Each row of the table is one of 18 bromine-doped crystals that contain tellurium, and the columns give its distance to the site's neighbours, change in volume per atom and substitution energy. The numbers were calculated in MACE 0.3.16 with MACE-MPA-0+D3(BJ).

| crystal | crystal structure | defect | mean distance to neighbours (Å) | change in volume (%) | substitution energy (eV) |
|---|---|---|---|---|---|
| MoTeS | P-3m1 | Br-doped, cell of 24 atoms | 2.6718 | 3.846 | 0.514 |
| Mo2TeSeS2 | P3m1 | Br-doped, cell of 24 atoms | 2.6206 | 2.371 | 0.559 |
| W2TeSe2S | P3m1 | Br-doped, cell of 24 atoms | 2.7119 | 1.980 | 0.524 |
| BiSbTe2S | R3m | Br-doped, cell of 35 atoms | 3.1309 | 1.284 | -0.085 |
| Cd8Te3Se5 | Cm | Br-doped, cell of 32 atoms | 2.9289 | 1.045 | -0.017 |
| Hf4TeSe7 | Pm | Br-doped, cell of 24 atoms | 2.7886 | 0.828 | -0.252 |
| Sb2TeSe2 | R3m | Br-doped, +2% biaxial strain in the (0001) plane, cell of 35 atoms | 3.0339 | 0.635 | -0.713 |
| W3MoTe4Se4 | P3m1 | Br-doped, cell of 36 atoms | 2.6637 | 0.609 | 0.623 |
| ScSbTeSe2 | R3m | Br-doped, cell of 35 atoms | 3.0504 | 0.412 | 0.088 |
| BiSbTe2Se | R3m | Br-doped, cell of 30 atoms | 3.0713 | 0.400 | -0.697 |
| Bi2Te2S | R-3m | Br-doped, cell of 35 atoms | 3.1029 | 0.233 | -0.809 |
| WMo3Te2Se6 | P3m1 | Br-doped, cell of 36 atoms | 2.6570 | -0.137 | -0.155 |
| MnCdTe2 | Cm | Br-doped, cell of 32 atoms | 2.9117 | -0.259 | -0.342 |
| Mo2TeSe3 | P-6m2 | Br-doped, cell of 36 atoms | 2.6324 | -0.275 | -0.245 |
| GaIn3TeSe3 | P3m1 | Br-doped, cell of 32 atoms | 2.8037 | -0.506 | -0.998 |
| Ga3InTeSe3 | P3m1 | Br-doped, cell of 32 atoms | 2.7958 | -0.670 | -0.263 |
| Ga4TeSe3 | P3m1 | Br-doped, cell of 32 atoms | 2.5812 | -0.784 | -0.773 |
| GaInTeSe | Cm | Br-doped, cell of 32 atoms | 2.7664 | -1.049 | -0.777 |

Across the table, a higher substitution energy tends to go with a larger change in volume per atom. Br-doped WMo3Te2Se6 and Br-doped Sb2TeSe2 go against this tendency. Br-doped WMo3Te2Se6 has the higher substitution energy of the two (-0.155 eV against -0.713 eV), yet its change in volume per atom (-0.137 %) is smaller than that of Br-doped Sb2TeSe2 (0.635 %). All defects are neutral, and their energies refer to atoms exchanged with the pure elements.